The table collects the calculated Fermi velocity and density of states near the Fermi level of 20 crystals of two elements, obtained with r2SCAN+rVV10 as implemented in VASP 6.6.1. The calculations were carried out on structures that had already been relaxed with PBE.

| crystal | mean Fermi velocity (×10⁵ m/s) | DOS within 0.2 eV of the Fermi level (states/eV per atom) |
|---|---|---|
| ZrOs (CsCl type) | 9.602 | 0.167 |
| MnPd (P4/mmm) | 7.676 | 0.281 |
| Al3Ni (R-3m) | 6.920 | 0.291 |
| BP (WC type) | 14.983 | 0.296 |
| SiGe (I-4m2) | 13.682 | 0.347 |
| BP (rock salt) | 11.805 | 0.351 |
| NaBi (P4/mmm) | 10.662 | 0.366 |
| AlGa (R-3m) | 14.459 | 0.398 |
| GaSi (I-4m2) | 11.532 | 0.422 |
| MnAl (P4/mmm) | 4.879 | 0.512 |
| AlSn2 (I4/mmm) | 11.549 | 0.531 |
| Ta2Si (antifluorite) | 6.252 | 0.568 |
| IrTe2 (CdI2 type) | 5.572 | 0.577 |
| AlCo (R-3m) | 3.518 | 0.615 |
| FePd (P4/mmm) | 5.255 | 0.621 |
| HfN (wurtzite) | 3.766 | 0.694 |
| TaCu (R-3m) | 5.466 | 0.720 |
| FeCo (R-3m) | 3.486 | 0.790 |
| CoPd (R-3m) | 3.641 | 1.089 |
| PdPt (P4/mmm) | 3.372 | 1.779 |

In most cases, the density of states near the Fermi level is lower where the Fermi velocity is higher. Counter to the trend, AlGa shows a density of states near the Fermi level of 0.398 states/eV per atom, which is higher than the 0.167 states/eV per atom found for ZrOs, even though AlGa has the higher Fermi velocity (14.459 ×10⁵ m/s against 9.602 ×10⁵ m/s). In the comparison of AlSn2 with Al3Ni, a similar deviation is observed. The higher Fermi velocity is found for AlSn2, with 11.549 ×10⁵ m/s against 6.920 ×10⁵ m/s, while the density of states near the Fermi level of AlSn2, 0.531 states/eV per atom, is higher than the 0.291 states/eV per atom calculated for Al3Ni. The Fermi velocity is highest for BP (WC type) (14.983 ×10⁵ m/s) and lowest for PdPt (3.372 ×10⁵ m/s). A mean Fermi velocity of 3.548 ×10⁵ m/s is obtained for the 3 crystals that contain cobalt, and one of 8.672 ×10⁵ m/s for the rest.